### Computed effective hole masses of selected crystals of three elements

The following entries cover 19 crystals of three elements. Their effective hole masses are calculated values, obtained with r2SCAN in GPAW. All structures used here had first been relaxed with PBE+D3(BJ). The mean atomic mass requires no calculation beyond the formula itself.

```
crystal  structure  hole mass (mₑ)  mean atomic mass (u)
In4SeS3       P3m1           0.290                  79.3
HfSeS         P3m1           0.317                  96.5
Ga2SeS      P6_3mc           0.362                  62.6
Zr2Se3S         Cm           0.427                  75.2
Al2SeS       P-6m2           0.540                  41.2
Al4SeS3       P3m1           0.584                  35.4
Hf2TiS6       C2/m           0.587                  66.4
Hf3TiS8       P2/m           0.594                  70.0
Mg2IBr3       P3m1           0.599                  69.2
BiIO        P4/nmm           0.630                 117.3
WMoS4        P-6m2           0.647                  68.0
ZrHf3S8       P2/m           0.659                  73.6
WSeS        P6_3mc           0.673                  98.3
WSeS         P-3m1           0.707                  98.3
BiBrO       P4/nmm           0.967                 101.6
LiAlBr4       Cmmm           1.096                  58.9
LiGaBr4       Cmmm           1.098                  66.0
TaBiCl8         P2           1.813                  67.4
TaSbCl8         P2           1.864                  58.6
```

In this table the largest effective hole mass belongs to TaSbCl8 (1.864 mₑ) and the smallest to In4SeS3 (0.290 mₑ). No consistent connection between the effective hole mass and the mean atomic mass can be seen among these crystals.